For 9 crystals that contain oxygen, minimum direct gaps were calculated with PBE+D3(BJ) using VASP. The results are tabulated below. The calculations use structures relaxed with r2SCAN. Unlike the other columns, the mean atomic mass comes from the formula alone.

| crystal | structure | mean atomic mass (u) | minimum direct gap (eV) |
|---|---|---|---|
| SrBiIO2 | Cmcm | 91 | 3.28 |
| Te6Br2O11 | Cmcm | 58 | 2.64 |
| In2O3 | R-3c | 56 | 1.23 |
| Zn2SiO4 | Pbam | 32 | 2.43 |
| Mg4ZnCdO6 | Pm | 31 | 2.50 |
| KSi2BO6 | P2_12_12_1 | 20 | 5.61 |
| MgSiO3 | P2_1/c | 20 | 4.89 |
| SiO2 | I4/mmm | 20 | 5.46 |
| Li2SiO3 | Cmc2_1 | 15 | 5.70 |

The minimum direct gap ranges from 1.23 eV for In2O3 to 5.70 eV for Li2SiO3. Where the mean atomic mass is higher, the minimum direct gap is mostly smaller. Against this tendency, SrBiIO2 has a higher mean atomic mass than Zn2SiO4 (91 u against 32 u) and still a larger minimum direct gap (3.28 eV against 2.43 eV). Of the crystals listed, 5 contain silicon. Their mean minimum direct gap is 4.82 eV, compared with 2.41 eV for the others.